Calculated maximum atomic spin moment, maximum gap near the Fermi level and distance to the site's neighbours of point defects in crystals that contain titanium

For 8 point defects in crystals that contain titanium, the table lists the maximum atomic spin moment, maximum gap near the Fermi level and distance to the site's neighbours as computed with PBEsol. I ran all calculations in VASP.

```
crystal    crystal structure                      defect  max. spin moment of an atom (μB)  max. gap near the Fermi level (eV)  mean distance to neighbours (Å)
Mg4TiSiO8               P3m1                     6.25% F                               0.6                                4.32                             2.01
TiSiO4                 F-43m  In-doped, cell of 24 atoms                               0.1                                3.76                             1.98
Ti3SiO8                P-4m2   H-doped, cell of 24 atoms                               0.3                                3.32                             1.78
HfTiO4                P2_1/m                     6.25% F                               0.5                                3.28                             2.02
TiZnO3                   R3c                      25% Al                               0.4                                2.85                             1.93
Sr2HfTiO6               I4/m                     16.7% N                               0.5                                1.60                             2.06
BaSrTi2O6               P4mm                     4.17% N                               0.4                                1.37                             1.92
BaTi2PbO6               I4mm  Cu-doped, cell of 40 atoms                               0.5                                0.78                             2.42
```

Cu-doped BaTi2PbO6 shows the largest distance to the site's neighbours in the table, 2.42 Å, while H-doped Ti3SiO8 shows the smallest, 1.78 Å. I observe a tendency for the maximum atomic spin moment to increase along with the distance to the site's neighbours, with some exceptions. An exception: In-doped TiSiO4 has a larger distance to the site's neighbours than BaSrTi2O6 with 4.17% N (1.98 Å against 1.92 Å), yet its maximum atomic spin moment of 0.1 μB is smaller than the 0.4 μB of BaSrTi2O6 with 4.17% N.